**Mean nearest-neighbour distance and Fermi velocity computed for crystals that contain aluminium**

For 13 crystals that contain aluminium, the mean nearest-neighbour distance and Fermi velocity were calculated at the r2SCAN+SOC level using the unnamed code. The results are collected in the following table.

| crystal | structure | mean nearest-neighbour distance (Å) | mean Fermi velocity (×10⁵ m/s) |
|---|---|---|---|
| AlWN2 | P3m1 | 1.89 | 2.371 |
| AlInSbN | P3m1 | 2.16 | 5.101 |
| V2AlC | R-3m | 2.20 | 2.485 |
| ZnAlC | half-Heusler | 2.28 | 7.206 |
| Ti2AlC | R-3m | 2.30 | 4.527 |
| AlGaC | half-Heusler | 2.37 | 10.540 |
| AlNi | CsCl type | 2.48 | 7.436 |
| TaAlCu2 | P4/mmm | 2.57 | 6.372 |
| AlRu | CsCl type | 2.58 | 5.724 |
| Ti2AlCu | P3m1 | 2.67 | 2.903 |
| Ti2AlMo | P4/mmm | 2.73 | 3.771 |
| TiAl2 | I4/mmm | 2.79 | 4.831 |
| ThAl | Cmcm | 2.91 | 3.493 |

Plotting the Fermi velocity against the mean nearest-neighbour distance for these entries gives no recognizable trend. At one end of the mean nearest-neighbour distance range stands ThAl with 2.91 Å. At the other end stands AlWN2 with 1.89 Å.